Results for sulfur vacancies: maximum gap near the Fermi level and maximum shift of a host atom

For 9 sulfur vacancies, we calculated maximum gap near the Fermi level and maximum shift of a host atom with PBEsol as implemented in VASP 6.6.1, and the results are collected below.

```
crystal     crystal structure                                            defect  max. gap near the Fermi level (eV)  max. shift of a host atom (Å)
PtS2                        –                S vacancy, sheet, cell of 35 atoms                                 0.8                          0.049
La2SO2                  P-3m1                       S vacancy, cell of 29 atoms                                 2.5                          0.018
Zn3Cd2S5                  R3m         S vacancy (site 1 of 5), cell of 29 atoms                                 1.6                          0.520
CdPb2SeS2               P-3m1                       S vacancy, cell of 23 atoms                                 0.3                          0.183
As2S3                       –  S vacancy (site 1 of 6), sheet, cell of 19 atoms                                 2.0                          1.163
MgCd5Se3S3                 Pm         S vacancy (site 3 of 3), cell of 23 atoms                                 1.3                          0.684
GaIn3S6                    R3         S vacancy (site 1 of 2), cell of 29 atoms                                 0.8                          0.797
Cd5HgS6                    Pm         S vacancy (site 3 of 6), cell of 23 atoms                                 1.0                          0.718
Zn6SeS5                  P3m1         S vacancy (site 2 of 5), cell of 35 atoms                                 1.5                          0.530
```

For the maximum gap near the Fermi level, the extremes are the S vacancy in La2SO2 (2.5 eV) and the S vacancy in CdPb2SeS2 (0.3 eV). Knowing the maximum gap near the Fermi level of a crystal here tells you little about its maximum shift of a host atom.